### Fermi velocity and density of states near the Fermi level in a set of crystals of space group Pmmm

The following table holds calculated values. It gives the Fermi velocity and density of states near the Fermi level for 10 crystals of space group Pmmm. The calculations used LDA in FLEUR. The structures used here were not relaxed with the same method. Their relaxation had been done with r2SCAN. The formula of each crystal gives its mean atomic mass. No calculation is involved in that value.

| crystal | mean Fermi velocity (×10⁵ m/s) | DOS within 0.2 eV of the Fermi level (states/eV per atom) | mean atomic mass (u) |
|---|---|---|---|
| NiPtIr2 | 3.0 | 1.32 | 159.6 |
| Co2NiPt | 2.8 | 1.18 | 92.9 |
| Fe2NiPt | 3.6 | 0.73 | 91.4 |
| NiCuPdSb | 4.4 | 0.71 | 87.6 |
| TaNbW2 | 6.7 | 0.70 | 160.4 |
| ZrMoSiGe | 5.3 | 0.58 | 72.0 |
| TiPtSi2 | 4.6 | 0.56 | 74.8 |
| NiCuPdSn | 5.7 | 0.45 | 86.8 |
| CuAgPdSn | 8.6 | 0.38 | 99.1 |
| InNiCuPd | 4.9 | 0.31 | 85.9 |

The table shows a tendency. The density of states near the Fermi level mostly falls as the Fermi velocity grows. TaNbW2 and InNiCuPd go against this tendency. The Fermi velocity of TaNbW2 is higher, at 6.7 ×10⁵ m/s against 4.9 ×10⁵ m/s. Yet its density of states near the Fermi level is higher, at 0.70 states/eV per atom against 0.31 states/eV per atom. The 4 crystals that contain platinum have a mean density of states near the Fermi level of 0.95 states/eV per atom. The remaining crystals have a mean of 0.52 states/eV per atom.